This table contains calculated values of the ionisation energy, band gap, electron affinity and mean nearest-neighbour distance for 15 films that contain bromine. The calculations were made with r2SCAN in the unnamed code.

| crystal | crystal structure | film | ionisation energy (eV) | band gap (eV) | electron affinity (eV) | mean nearest-neighbour distance (Å) |
|---|---|---|---|---|---|---|
| GaAgBrN(11-20) | R3m | 10.0 Å | 6.38 | 0.8 | 5.55 | 2.1003 |
| Ge3Br(111) | – | 10 Å, H-capped, Br at the surface | 5.63 | 0.6 | 5.05 | 2.3805 |
| Rb2SiI5Br(100) | I4mm | 7.9 Å | 6.01 | 1.1 | 4.95 | 2.8454 |
| PbSbS2Br(100) | C2/m | 13.7 Å | 5.55 | 1.2 | 4.33 | 2.6564 |
| BiSb2I2Br(100) | P2_1 | 8.7 Å | 5.52 | 1.3 | 4.21 | 2.8204 |
| K2SeBr2O5(11-20) | – | 12 Å, Se at the surface | 6.11 | 2.7 | 3.44 | 1.9569 |
| RbPb2AsBr2(11-20) | P-6m2 | 8.6 Å | 4.21 | 1.0 | 3.17 | 3.0232 |
| Sr10Br2N5F3(001) | – | 13 Å, Br at the surface | 3.91 | 1.4 | 2.54 | 2.5847 |
| LiCuBrCl(11-20) | P3m1 | 3.9 Å | 5.20 | 2.9 | 2.35 | 2.2858 |
| RbBrO3(11-20) | R3m | 12.3 Å | 6.87 | 4.6 | 2.28 | 1.9191 |
| CaBr2(001) | rutile | 4.4 Å | 7.71 | 5.5 | 2.22 | 2.7877 |
| KAlBrF3(100) | – | 7 Å, Br at the surface | 7.21 | 5.1 | 2.07 | 1.9671 |
| Ca2BrCl3(11-20) | P-6m2 | 4.7 Å | 7.02 | 5.4 | 1.63 | 2.6779 |
| CsCaBr3(10-10) | P6_3/mmc | 13.4 Å | 6.39 | 4.9 | 1.46 | 3.0549 |
| LiBr(001) | rock salt | 16.5 Å | 6.92 | 5.8 | 1.17 | 2.6756 |

Among the crystals listed, the band gap is largest for LiBr(001) at 5.8 eV and smallest for Ge3Br(111) at 0.6 eV. A tendency is seen for the band gap to be smaller in crystals whose electron affinity is larger. An exception is CaBr2(001): its electron affinity is larger than that of CsCaBr3(10-10) (2.22 eV against 1.46 eV), yet its band gap is larger (5.5 eV against 4.9 eV).